Crystals of space group I4_1/amd that contain nitrogen: density and lattice parameter a

For 8 crystals of space group I4_1/amd that contain nitrogen, the density and lattice parameter a are given in the following table. The values were obtained from calculations with r2SCAN in the unnamed code. The column of mean atomic mass was not produced by the calculations. It is simply worked out from the formula.

| crystal | density (g/cm³) | a (Å) | mean atomic mass (u) |
|---|---|---|---|
| TiTaN2 | 10.6 | 4.32 | 64.21 |
| HfCdN2 | 10.4 | 4.52 | 79.73 |
| HfCuN2 | 9.8 | 4.21 | 67.51 |
| MgHfN2 | 8.6 | 4.42 | 57.70 |
| CaHfN2 | 7.9 | 4.65 | 61.65 |
| TiNbN2 | 6.9 | 4.33 | 42.20 |
| Ti2N | 4.8 | 4.13 | 36.58 |
| Sc2N | 3.6 | 4.45 | 34.64 |

From these values, no clear connection between mean atomic mass and lattice parameter a can be drawn. The 3 crystals that contain titanium have a mean lattice parameter a of 4.26 Å. For the others, a mean of 4.45 Å is found. For CaHfN2, the lattice parameter a is largest in the table, at 4.65 Å. For Ti2N, it is smallest, at 4.13 Å.